Maximum atomic spin moment and maximum gap near the Fermi level in a set of point defects in crystals that contain aluminium

The maximum atomic spin moment and maximum gap near the Fermi level tabulated here were calculated for 14 point defects in crystals that contain aluminium. The calculations used LDA and were run in GPAW. Structural relaxation was carried out separately, with r2SCAN, before the present calculations were run.

```
crystal    crystal structure                                      defect  max. spin moment of an atom (μB)  max. gap near the Fermi level (eV)
AlGa4InP6               P3m1                  Ti-doped, cell of 36 atoms                             0.568                               0.472
Al5As2P3               I-4m2                As vacancy, cell of 49 atoms                             0.044                               0.730
Al3GaP4                 Amm2  P vacancy (next to 4 Al), cell of 31 atoms                             0.066                               1.024
AlGa4P5                  R3m  Ga vacancy (site 1 of 4), cell of 39 atoms                             0.150                               1.028
AlPS4                    I-4          Al-on-P antisite, cell of 30 atoms                             0.212                               2.120
AlGaB4N6                  Pm   B vacancy (site 3 of 4), cell of 23 atoms                             0.166                               2.173
AlBN2                  P-4m2                  Pb-doped, cell of 32 atoms                             0.132                               2.306
ZnAl4CdO8              F-43m                Al vacancy, cell of 27 atoms                             0.308                               2.790
YAlO3                    R32                                      25% Ti                             0.667                               2.884
Al2O3                   R-3c                  Au-doped, cell of 40 atoms                             0.869                               3.055
AlGaO3                   R32                                      25% Zn                             0.112                               3.461
LuAlO3                   R3c                                      25% Cd                             0.081                               3.768
BaAlBO3F2              P-62c                Ba vacancy, cell of 47 atoms                             0.100                               6.242
AlF3                    R-3c                  Cd-doped, cell of 32 atoms                             0.193                               6.527
```

There is no evident trend linking the maximum atomic spin moment to the maximum gap near the Fermi level across these entries. Of the crystals listed, Au-doped Al2O3 has the largest maximum atomic spin moment, at 0.869 μB, and the As vacancy in Al5As2P3 the smallest maximum atomic spin moment, at 0.044 μB.